# Maximum zone-centre phonon frequency without LO shift and formation energy: values for crystals that contain lead

The following entries cover 8 crystals that contain lead. Their maximum zone-centre phonon frequency without LO shift and formation energy are calculated values, obtained with SevenNet-l3i5 in SevenNet. Such calculations leave open whether each of these crystals can be made, and some of them exist only on paper.

| crystal | structure | max. phonon at Γ, no LO shift (cm⁻¹) | formation energy (eV/atom) |
|---|---|---|---|
| CrPb2 | P6_222 | 110.6 | 0.4678 |
| CdFePtPb | P4mm | 166.5 | 0.2519 |
| Au2PbSbP | Amm2 | 356.8 | 0.0077 |
| Pb7SeS6 | R3m | 225.4 | -0.3951 |
| SrIr2PbO6 | P-6m2 | 693.3 | -1.1079 |
| ZrRuPb2O6 | Amm2 | 711.7 | -1.6430 |
| NdTaZnPbO6 | F-43m | 813.4 | -2.2461 |
| LaTaPb2O6 | Pmm2 | 811.3 | -2.2506 |

A higher maximum zone-centre phonon frequency without LO shift generally goes with a lower formation energy in this table, with some exceptions. One exception is Au2PbSbP: its maximum zone-centre phonon frequency without LO shift of 356.8 cm⁻¹ is higher than the 225.4 cm⁻¹ of Pb7SeS6, but its formation energy, 0.0077 eV/atom, is higher than that of Pb7SeS6, -0.3951 eV/atom. Crystals that contain oxygen, 4 in number, show a mean formation energy of -1.8119 eV/atom, compared with 0.0831 eV/atom for the rest.